For 17 films that contain aluminium, the surface energy and mean nearest-neighbour distance given here were computed with PET-MAD-S 1.6, using UPET 0.3.1.

\begin{tabular}{lrrrr}
\hline
crystal & crystal structure & film & surface energy (J/m²) & mean nearest-neighbour distance (Å) \\
\hline
Al3Ga2Sb4As(11-20) & R3m & 8.7 Å & 0.6 & 2.58 \\
Al2In3P5(11-20) & R3m & 4.1 Å & 0.6 & 2.39 \\
AlIn2As2P(010) & Cm & 8.2 Å & 0.7 & 2.45 \\
Al2SbAs(100) & P-4m2 & 19.1 Å & 0.7 & 2.54 \\
AlGaInP3(11-20) & P3m1 & 5.9 Å & 0.9 & 2.37 \\
Al5As4P(11-20) & R3m & 6.0 Å & 0.9 & 2.40 \\
Al2GaAsP2(010) & Imm2 & 11.8 Å & 1.0 & 2.36 \\
LaAl4(100) & I4/mmm & 6.5 Å & 1.0 & 2.75 \\
Al4PN3(11-20) & P3m1 & 6.5 Å & 1.2 & 1.88 \\
Y2AlSi2(100) & Immm & 6.1 Å & 1.5 & 2.69 \\
Al3Cu2(10-10) & P-3m1 & 7.2 Å & 1.6 & 2.45 \\
Zr2Al(101) & I4/mcm & 12.7 Å & 1.8 & 2.84 \\
Al2Ru(110) & I4/mmm & 13.4 Å & 1.9 & 2.54 \\
TiTaAl3Ag(010) & Amm2 & 6.0 Å & 2.0 & 2.75 \\
AlMoSi(0001) & P3\_212 & 11.0 Å & 2.3 & 2.57 \\
AlB2(11-20) & P6/mmm & 6.0 Å & 2.4 & 1.91 \\
YScAlN3(11-20) & P3m1 & 4.8 Å & 2.6 & 2.05 \\
\hline
\end{tabular}

The surface energy and the mean nearest-neighbour distance show no clear relation in this table. A mean surface energy of 0.8 J/m² is found for the 5 crystals that contain arsenic, compared with 1.6 J/m² for all other entries.